Below are 11 crystals that contain gallium with their bulk modulus, band gap, elastic constant C11 and estimated Vickers hardness, each calculated with PBEsol using the unnamed code.

```
crystal     structure  bulk modulus (GPa)  band gap (eV)  C11 (GPa)  estimated Vickers hardness (GPa)
Ga4SbAs2P        P3m1                  66          0.000     119.38                                 6
Ga6SbAs5         P3m1                  65          0.000     121.30                                 6
Al2GaSbAs2       P3m1                  63          0.000     113.32                                 5
AlGaPN            R3m                 116          0.000     198.73                                 9
Ga6SbP5          P3m1                  75          0.000     131.94                                 6
AlGaIn4N6        P3m1                 150          0.246     235.36                                10
GaAlSb2           R3m                  53          0.292      97.87                                 5
Al2GaInSb4      P-4m2                  50          0.465      92.01                                 4
Al2GaIn2N5        R3m                 165          0.696     285.79                                12
Al4GaAs5          R3m                  72          1.230     132.96                                 6
AlGa4P5           R3m                  85          1.444     163.10                                 8
```

There is a tendency for the bulk modulus and the elastic constant C11 to rise together, so a higher bulk modulus usually comes with a higher elastic constant C11. Compare Ga4SbAs2P and Ga6SbAs5. The bulk modulus is higher for Ga4SbAs2P (66 GPa against 65 GPa), but the elastic constant C11 of Ga4SbAs2P is lower (119.38 GPa against 121.30 GPa), contrary to the trend.